Table of defect formation energy, maximum shift of a host atom and density of states near the Fermi level for point defects in crystals that contain thorium

The defect formation energy, maximum shift of a host atom and density of states near the Fermi level in this table rest on calculations with r2SCAN+rVV10 in the unnamed plane-wave code and cover 6 point defects in crystals that contain thorium.

```
crystal,crystal structure,defect,defect formation energy (eV),max. shift of a host atom (Å),DOS within 0.4 eV of the Fermi level (states/eV per atom)
ThGa,Pnma,"N interstitial, cell of 33 atoms",-2.51,0.176,0.75
Th2SiGe,Pmc2_1,"Th vacancy (next to 4 Ge and 3 Si), cell of 31 atoms",3.65,0.215,0.63
ThCu2,P6/mmm,"Ar interstitial, cell of 37 atoms",5.70,1.491,0.65
ThNi2,cubic Laves,"B interstitial, cell of 25 atoms",0.33,0.386,0.88
ThCoSi3,I4mm,"Co vacancy, cell of 24 atoms",2.95,0.048,0.37
ThSc3As4,Pm-3m,"Th vacancy, cell of 31 atoms",4.22,0.101,0.20
```

- A larger maximum shift of a host atom generally goes along with a higher density of states near the Fermi level in this table, although the trend is not strict.
- Against the trend, the density of states near the Fermi level of the Th vacancy in Th2SiGe is lower than that of the N interstitial in ThGa, 0.63 states/eV per atom against 0.75 states/eV per atom, although its maximum shift of a host atom is larger, 0.215 Å against 0.176 Å.
- The table places the B interstitial in ThNi2 at the top in density of states near the Fermi level with 0.88 states/eV per atom and the Th vacancy in ThSc3As4 at the bottom with 0.20 states/eV per atom.

The defects considered are neutral. Their energies take the pure elements as the reservoir for exchanged atoms.